# Volume per atom, minimum optical phonon frequency and density in crystals of two elements, calculated values

Each row gives one of 16 crystals of two elements, with the volume per atom, minimum optical phonon frequency and density calculated with MACE-MPA-0 in MACE.

| crystal | volume per atom (Å³) | min. optical phonon at Γ (cm⁻¹) | density (g/cm³) |
|---|---|---|---|
| NiSi2 (fluorite) | 13.47 | 262.6 | 4.721 |
| Mg2Si (antifluorite) | 21.27 | 215.2 | 1.996 |
| Al2O3 (C2/m) | 9.66 | 186.2 | 3.506 |
| FeSi (P2_13) | 10.74 | 181.1 | 6.486 |
| FeS2 (Pnnm) | 13.34 | 171.2 | 4.976 |
| Ti3Al (P6_3/mmc) | 16.60 | 125.3 | 4.266 |
| CuPd2 (I4/mmm) | 14.39 | 116.4 | 10.633 |
| InN (wurtzite) | 16.17 | 91.1 | 6.615 |
| SiGe (Pmna) | 21.73 | 87.2 | 3.848 |
| PtRh (P4/nmm) | 14.89 | 86.7 | 16.618 |
| Au3Pd (I4/mmm) | 17.32 | 83.9 | 16.718 |
| VGa2 (P6_422) | 15.04 | 60.6 | 7.005 |
| In3Ni (Immm) | 21.74 | 42.3 | 7.697 |
| Ni5Pd (P-3m1) | 11.81 | 31.8 | 9.367 |
| MgNb2 (P6_3/mmc) | 18.35 | -39.2 | 6.339 |
| Re3Ge (Pm-3n) | 14.70 | -87.9 | 17.822 |

The density mostly falls as the minimum optical phonon frequency rises across the table. CuPd2 runs against this: its minimum optical phonon frequency is higher than that of MgNb2 (116.4 cm⁻¹ against -39.2 cm⁻¹), yet its density is higher (10.633 g/cm³ against 6.339 g/cm³). A further exception: FeSi has a higher minimum optical phonon frequency than SiGe (181.1 cm⁻¹ against 87.2 cm⁻¹), while the density of FeSi (6.486 g/cm³) is higher than that of SiGe (3.848 g/cm³). At 262.6 cm⁻¹, the minimum optical phonon frequency of NiSi2 is the highest in the table. That of Re3Ge, at -87.9 cm⁻¹, is the lowest. In the table of phonon frequencies, a negative value denotes an imaginary frequency. Such a mode shows that the structure is not stable in this form.